Density and mean nearest-neighbour distance across crystals of space group Imm2 that contain palladium

For 8 crystals of space group Imm2 that contain palladium I calculated the density and mean nearest-neighbour distance with EAM, using LAMMPS 22 Jul 2025, and collected the results in the table below. The mean atomic mass column needs no calculation at all, since the formula fixes it.

| crystal | mean atomic mass (u) | density (g/cm³) | mean nearest-neighbour distance (Å) |
|---|---|---|---|
| Co3Pd | 70.8 | 9.6 | 2.5360 |
| FeCoPd | 73.7 | 9.7 | 2.5749 |
| Ni3Pd | 70.6 | 9.7 | 2.5453 |
| FeNiPd | 73.7 | 9.7 | 2.5722 |
| CoPdPt | 120.1 | 14.7 | 2.6374 |
| Ni2PdPt2 | 122.8 | 15.3 | 2.5501 |
| AuPd | 151.7 | 15.9 | 2.8029 |
| PdPt | 150.8 | 17.0 | 2.7361 |

In this set, AuPd has the largest mean nearest-neighbour distance, 2.8029 Å, and Co3Pd the smallest, 2.5360 Å. Looking down the columns, crystals with a higher mean atomic mass usually also show a larger mean nearest-neighbour distance. Compare Ni2PdPt2 with FeCoPd. Although Ni2PdPt2 has the higher mean atomic mass, 122.8 u against 73.7 u, its mean nearest-neighbour distance of 2.5501 Å is smaller than that of FeCoPd, 2.5749 Å.